### Crystals that contain hafnium: density, minimum optical phonon frequency, maximum zone-centre phonon frequency without LO shift and band gap

The table lists density, minimum optical phonon frequency, maximum zone-centre phonon frequency without LO shift and band gap for 6 crystals that contain hafnium. All values were calculated with PBE in VASP 6.6.1.

```json
[
  {"crystal": "HfSnO4", "structure": "I4_1/amd", "density (g/cm³)": 7.5, "min. optical phonon at Γ (cm⁻¹)": 75.20, "max. phonon at Γ, no LO shift (cm⁻¹)": 813.5, "band gap (eV)": 2.404},
  {"crystal": "HfTiO4", "structure": "I-4m2", "density (g/cm³)": 6.2, "min. optical phonon at Γ (cm⁻¹)": -140.08, "max. phonon at Γ, no LO shift (cm⁻¹)": 660.3, "band gap (eV)": 2.220},
  {"crystal": "Hf2NiPtGe2", "structure": "P-4m2", "density (g/cm³)": 11.5, "min. optical phonon at Γ (cm⁻¹)": 104.61, "max. phonon at Γ, no LO shift (cm⁻¹)": 231.4, "band gap (eV)": 0.248},
  {"crystal": "HfVN2", "structure": "P4/mmm", "density (g/cm³)": 10.1, "min. optical phonon at Γ (cm⁻¹)": 139.50, "max. phonon at Γ, no LO shift (cm⁻¹)": 538.4, "band gap (eV)": 0.000},
  {"crystal": "Hf3Ag", "structure": "Cu3Au type", "density (g/cm³)": 12.8, "min. optical phonon at Γ (cm⁻¹)": 85.48, "max. phonon at Γ, no LO shift (cm⁻¹)": 153.2, "band gap (eV)": 0.000},
  {"crystal": "HfTa2C3", "structure": "P-3m1", "density (g/cm³)": 13.7, "min. optical phonon at Γ (cm⁻¹)": 101.88, "max. phonon at Γ, no LO shift (cm⁻¹)": 643.5, "band gap (eV)": 0.000}
]
```

Crystals with a higher density mostly have a smaller band gap. The tendency does not hold for HfSnO4 and HfTiO4. The density is 7.5 g/cm³ for HfSnO4 and 6.2 g/cm³ for HfTiO4. The band gap is 2.404 eV for HfSnO4 and 2.220 eV for HfTiO4, so larger for HfSnO4. The band gaps here come from PBE. Such gaps are usually smaller than measured ones. With PBE, volumes tend to come out slightly too large. Densities are then slightly too low. In this table, imaginary phonon frequencies are written as negative numbers. If any are present, the structure is not stable in this form.